Band gaps of crystals of space group R3m

Calculated values of band gaps for 11 crystals of space group R3m are collected in the table. The calculations used rev-vdW-DF2 in CP2K. All structures come from an earlier relaxation with PBE+D3(BJ), a different method. Mean atomic masses are taken from the formula and are not results of the calculations.

\begin{tabular}{lrr}
\hline
crystal & band gap (eV) & mean atomic mass (u) \\
\hline
InSbTe3 & 0.00 & 123.9 \\
GaSe & 0.63 & 74.3 \\
ZnSiN2 & 0.72 & 30.4 \\
GaInS2 & 0.73 & 62.2 \\
TaSeS & 0.00 & 97.3 \\
ReW3Se4S4 & 0.00 & 98.5 \\
InSe & 0.23 & 96.9 \\
W4SeS7 & 0.90 & 86.6 \\
Re3WSe4S4 & 0.00 & 98.9 \\
WSeS & 0.80 & 98.3 \\
TaSe2 & 0.00 & 113.0 \\
\hline
\end{tabular}

A tendency is clear: where the band gap is larger, the mean atomic mass is mostly lower. Compare W4SeS7 with ZnSiN2: W4SeS7 has the larger band gap, 0.90 eV against 0.72 eV, and still its mean atomic mass (86.6 u) is higher than that of ZnSiN2 (30.4 u).